Volume per atom, minimum optical phonon frequency and formation energy for a set of crystals of space group R3m

The table below lists the volume per atom, minimum optical phonon frequency and formation energy of 15 crystals of space group R3m. I calculated all values with PET-OMat-S in UPET.

| crystal | volume per atom (Å³) | min. optical phonon at Γ (cm⁻¹) | formation energy (eV/atom) |
|---|---|---|---|
| Cd6HgTe7 | 36.466 | 14.61 | -0.418 |
| CrCdTe2 | 33.169 | 31.38 | -0.140 |
| GaAuTe2 | 31.900 | 29.73 | -0.195 |
| Mg2Zn5CdSe8 | 25.200 | 21.16 | -0.820 |
| Al2Ga2InAs5 | 24.828 | 37.49 | -0.352 |
| Li2MgGe2Pb | 22.446 | 46.41 | -0.163 |
| InBSbAs | 22.051 | 24.52 | 0.165 |
| Si11GeC2 | 17.585 | 57.48 | 0.247 |
| TiTaC | 13.637 | 202.17 | -0.609 |
| ScB4P5 | 13.520 | -72.36 | -0.354 |
| Al2Co2Cu | 12.829 | 84.11 | 0.008 |
| ScAlN2 | 12.655 | 170.36 | -1.441 |
| AlCoCu2 | 12.251 | 91.01 | -0.020 |
| WMoN | 12.153 | 140.88 | -0.230 |
| ZrTa2Nb2N5 | 11.168 | 74.92 | -1.096 |

The volume per atom ranges from 11.168 Å³ for ZrTa2Nb2N5 up to 36.466 Å³ for Cd6HgTe7. A larger volume per atom tends to come with a lower minimum optical phonon frequency here, although the pattern is not strict. Among the exceptions I count CrCdTe2 and ScB4P5. Here the crystal with the larger volume per atom, CrCdTe2 (33.169 Å³ against 13.520 Å³), has the higher minimum optical phonon frequency (31.38 cm⁻¹ against -72.36 cm⁻¹). The same happens with TiTaC and ZrTa2Nb2N5. Although the volume per atom of TiTaC is larger than that of ZrTa2Nb2N5 (13.637 Å³ and 11.168 Å³), the minimum optical phonon frequency of TiTaC is higher: 202.17 cm⁻¹ compared with 74.92 cm⁻¹. The volume per atom of TiTaC (13.637 Å³) is close to that of ScB4P5 (13.520 Å³). Their minimum optical phonon frequencies, 202.17 cm⁻¹ and -72.36 cm⁻¹, differ clearly. Imaginary phonon frequencies appear in the table as negative values. Whenever one turns up, we can conclude that the structure is not stable in this form.